Calculations with PBE in CP2K were carried out for 6 zirconium-doped crystals that contain oxygen. The table lists the resulting substitution energy and gap between filled and empty levels.

```
crystal     crystal structure                      defect  substitution energy (eV)  gap between filled and empty levels (eV)
HfTi2O6                    C2  Zr-doped, cell of 36 atoms                     0.555                                     3.685
Ba2SrTi3O9               P4mm  Zr-doped, cell of 30 atoms                    -0.876                                     2.400
TiO2                 P4_2/mnm  Zr-doped, cell of 24 atoms                    -0.841                                     1.952
LuTaO4                   P2/c  Zr-doped, cell of 24 atoms                     1.677                                     0.000
AlInO3                     Cm  Zr-doped, cell of 30 atoms                    -1.167                                     0.000
La2O3                   P-3m1  Zr-doped, cell of 30 atoms                     2.018                                     0.000
```

The data showed no consistent trend between the gap between filled and empty levels and the substitution energy. Averaged over the 3 crystals that contain titanium, the gap between filled and empty levels was 2.679 eV. For the rest it was 0.000 eV.